The distance to the site's neighbours, maximum gap near the Fermi level and change in volume per atom of point defects in crystals that contain germanium

Each of the 9 point defects in crystals that contain germanium in the table has its distance to the site's neighbours, maximum gap near the Fermi level and change in volume per atom from a calculation with r2SCAN, run in VASP.

```
crystal     crystal structure                      defect  mean distance to neighbours (Å)  max. gap near the Fermi level (eV)  change in volume (%)
Si5Ge2                   Imm2   C-doped, cell of 28 atoms                             2.01                                 0.2                -4.760
SiGe                    P-6m2                     12.5% P                             2.38                                 0.2                -1.464
GeSnTeS                   R3m                     14.3% P                             2.80                                 0.3                -0.556
Ti3GeO8                  P2/m                     12.5% H                             2.05                                 2.1                 0.755
Ge3Sn3N8                  P-6   O-doped, cell of 28 atoms                             2.01                                 0.7                 1.327
TiGeO4                   Cmmm  Pd-doped, cell of 24 atoms                             1.98                                 1.2                 1.615
MgCu2GeTe4              I-42m  Cd-doped, cell of 32 atoms                             2.81                                 0.5                 2.923
ZnGeO3                    R3c                    12.5% Bi                             2.24                                 1.6                 4.696
Ga4GeO8                  C2/m  Sn-doped, cell of 26 atoms                             2.09                                 2.4                 5.149
```

Crystals with a larger change in volume per atom mostly have a larger maximum gap near the Fermi level as well. Cd-doped MgCu2GeTe4 and Ti3GeO8 with 12.5% H go against the tendency. With 2.923 % against 0.755 %, the change in volume per atom of Cd-doped MgCu2GeTe4 is larger, while its maximum gap near the Fermi level, 0.5 eV, is smaller than that of Ti3GeO8 with 12.5% H, 2.1 eV. The 4 crystals that contain oxygen have a mean maximum gap near the Fermi level of 1.8 eV, the others one of 0.4 eV.